## Calculated minimum direct gap and mean nearest-neighbour distance of crystals that contain hafnium

Using the unnamed code with r2SCAN+rVV10, minimum direct gap and mean nearest-neighbour distance were computed for 16 crystals that contain hafnium, and these values make up the table below.

```
crystal     structure  minimum direct gap (eV)  mean nearest-neighbour distance (Å)
Hf3SnS8         P-3m1                    2.065                                2.549
Mg4HfTiO8        C2/m                    3.430                                1.983
HfTiO4           Pmmn                    2.701                                1.973
HfSn3O8          C2/m                    2.753                                2.054
HfZn2SnO6          R3                    3.237                                2.029
HfTa2GeO8        Pmm2                    1.519                                2.008
Zr2Hf3Se10      P-3m1                    1.374                                2.678
HfCdN2           P3m1                    1.462                                2.172
HfTl4SnF12      P-3m1                    4.883                                2.171
HfZnN2           P3m1                    2.960                                2.022
BaHfTi2O7        Imma                    3.005                                2.012
Ba2HfTiO6      P4/mmm                    2.350                                2.171
Sr2ZrHfO6       Fm-3m                    4.114                                2.228
HfGaN2F         P-6m2                    2.072                                1.963
ZrHfGe2O8        Pmmm                    1.868                                1.958
HfS2             R-3m                    2.140                                2.542
```

At the top of the range stands HfTl4SnF12, with a minimum direct gap of 4.883 eV. At the bottom stands Zr2Hf3Se10, with 1.374 eV. Comparing minimum direct gap with mean nearest-neighbour distance row by row, no consistent pattern appears. Similar minimum direct gap does not guarantee similar mean nearest-neighbour distance, as Hf3SnS8 (2.065 eV, 2.549 Å) and HfGaN2F (2.072 eV, 1.963 Å) show.